Crystals of space group P-3m1 that contain selenium and their calculated density and mean nearest-neighbour distance

For 14 crystals of space group P-3m1 that contain selenium, the density and mean nearest-neighbour distance given below were obtained from MACE-MPA-0+D3(BJ) calculations performed in MACE.

```
crystal    density (g/cm³)  mean nearest-neighbour distance (Å)
BeSe                  3.95                                 2.24
Al2SeS                2.96                                 2.38
Ga2SeS                4.42                                 2.40
Ga2TeSe               5.32                                 2.50
In4SeS3               4.71                                 2.56
Sn3Se2S4              5.02                                 2.61
Hf2Se3S               7.42                                 2.62
SnSeS                 5.29                                 2.63
ZrHf3Se8              7.24                                 2.67
HfSnSe4               6.71                                 2.69
ZrSnSe4               5.79                                 2.70
ZrSn3Se8              5.86                                 2.71
ZrSn4Se10             5.88                                 2.71
BiSe                  8.15                                 2.93
```

In most cases, the mean nearest-neighbour distance is larger where the density is higher. Comparing Hf2Se3S with ZrSnSe4 gives a counterexample. The density of Hf2Se3S (7.42 g/cm³) exceeds that of ZrSnSe4 (5.79 g/cm³), while the mean nearest-neighbour distance of Hf2Se3S (2.62 Å) is smaller than that of ZrSnSe4 (2.70 Å).

A mean density of 7.12 g/cm³ is found for the 3 crystals that contain hafnium, against 5.21 g/cm³ for the rest. The density of BiSe, 8.15 g/cm³, is the highest density in the set. At the other end lies Al2SeS, with 2.96 g/cm³.